**Crystals of space group P-3m1 and their calculated density and volume per atom**

The table below lists the density and volume per atom of 8 crystals of space group P-3m1, as calculated with PBE in Quantum ESPRESSO. The mean atomic mass is not a calculated result. It follows directly from the chemical formula.

```
crystal    mean atomic mass (u)  density (g/cm³)  volume per atom (Å³)
Mg2SiO4                      20              3.1                  10.8
NaTi2O3                      28              4.4                  10.5
AlInCu2O4                    42              5.7                  12.2
Al3Ni2Rh                     50              6.6                  12.7
Nb4CN3                       53              8.2                  10.8
Zr4Mo2CN                     73              7.5                  16.2
NiRu5                        94             11.6                  13.4
NiPd5Te6                    113              8.7                  21.7
```

Looking at the volume per atom column, NiPd5Te6 stands at the top with 21.7 Å³, whereas NaTi2O3, at 10.5 Å³, has the smallest volume per atom of the table. Across the table, crystals with a higher mean atomic mass mostly have a larger volume per atom as well, although the link is not strict. A counterexample appears with Nb4CN3 and AlInCu2O4: with 53 u against 42 u, Nb4CN3 has the higher mean atomic mass, and still its volume per atom is smaller, at 10.8 Å³ compared with 12.2 Å³. If the crystals that contain nickel are taken separately, their 3 values of volume per atom average 15.9 Å³, whereas the others average 12.1 Å³.